Films that contain silicon and their calculated density of states near the Fermi level and work function

For 9 films that contain silicon, the table gives the density of states near the Fermi level and work function as obtained from r2SCAN calculations carried out with VASP 6.6.1. These calculations start from structures relaxed with PBEsol, not with the method used for the properties themselves.

<table>
<tr><th>crystal</th><th>crystal structure</th><th>film</th><th>DOS within 0.2 eV of the Fermi level (states/eV per atom)</th><th>work function (eV)</th></tr>
<tr><td>PdPtSi2(010)</td><td>Pmn2_1</td><td>16.7 Å</td><td>0.342</td><td>4.97</td></tr>
<tr><td>Hf2Si3Ge(100)</td><td>C2</td><td>8.8 Å</td><td>0.386</td><td>4.06</td></tr>
<tr><td>CaSi2(10-11)</td><td>R-3m</td><td>6.5 Å</td><td>0.406</td><td>4.02</td></tr>
<tr><td>Ni2Pd2Si3Ge(010)</td><td>–</td><td>11 Å, Ge at the surface</td><td>0.409</td><td>4.70</td></tr>
<tr><td>ZrTiSi2(100)</td><td>Pmn2_1</td><td>5.6 Å</td><td>0.463</td><td>3.89</td></tr>
<tr><td>TiMoSi4(001)</td><td>P2/c</td><td>5.9 Å</td><td>0.511</td><td>4.83</td></tr>
<tr><td>HfTiSi2(100)</td><td>Pmn2_1</td><td>7.4 Å</td><td>0.522</td><td>3.76</td></tr>
<tr><td>ZrPtSi2(010)</td><td>Pmc2_1</td><td>13.9 Å</td><td>0.604</td><td>3.00</td></tr>
<tr><td>TiPtSiGe(100)</td><td>–</td><td>7 Å, Pt at the surface</td><td>0.634</td><td>5.05</td></tr>
</table>

Between the work function and the density of states near the Fermi level there is no clear relation in this table. The highest density of states near the Fermi level in the table belongs to TiPtSiGe(100) (0.634 states/eV per atom), the lowest to PdPtSi2(010) (0.342 states/eV per atom).